## Calculated electron affinity, ionisation energy and minimum direct gap for films with (110) faces

Listed below are the electron affinity, ionisation energy and minimum direct gap of 12 films with (110) faces. All values were calculated with HSE06 using VASP. Structures relaxed beforehand with PBEsol were used.

```
crystal,crystal structure,film,electron affinity (eV),ionisation energy (eV),minimum direct gap (eV)
MgScGa(110),–,"9 Å, Sc at the surface",3.75,4.2,0.44
GaN(110),–,"8 Å, Ga at the surface",4.79,5.0,0.46
YScN2(110),P4/mmm,11.7 Å,2.73,3.7,0.99
InSb(110),zinc blende,11.5 Å,3.69,4.9,1.27
Hg2TeSe(110),Pmc2_1,7.7 Å,4.23,5.5,1.28
CdO(110),zinc blende,9.0 Å,4.94,6.5,1.61
HgTe(110),zinc blende,4.6 Å,3.40,5.4,1.99
GeSn(110),zinc blende,"6.5 Å, H-capped",3.30,5.0,2.01
ZnS(110),zinc blende,5.7 Å,3.28,6.7,3.68
YbH2(110),Pnma,5.9 Å,1.38,5.1,3.72
SiGeO4(110),I4_1md,6.5 Å,4.90,9.7,4.85
CsF(110),rock salt,12.8 Å,0.83,6.5,5.69
```

A tendency is seen for the ionisation energy to be higher in crystals whose minimum direct gap is larger. This does not hold for YbH2(110) and CdO(110). The minimum direct gap of YbH2(110) is larger, 3.72 eV against 1.61 eV, while its ionisation energy is lower, 5.1 eV against 6.5 eV. GeSn(110) is also an exception. Although a larger minimum direct gap is recorded for GeSn(110) than for Hg2TeSe(110) (2.01 eV vs. 1.28 eV), a lower ionisation energy is obtained for it (5.0 eV vs. 5.5 eV). The largest minimum direct gap in the table is found for CsF(110) (5.69 eV), the smallest for MgScGa(110) (0.44 eV).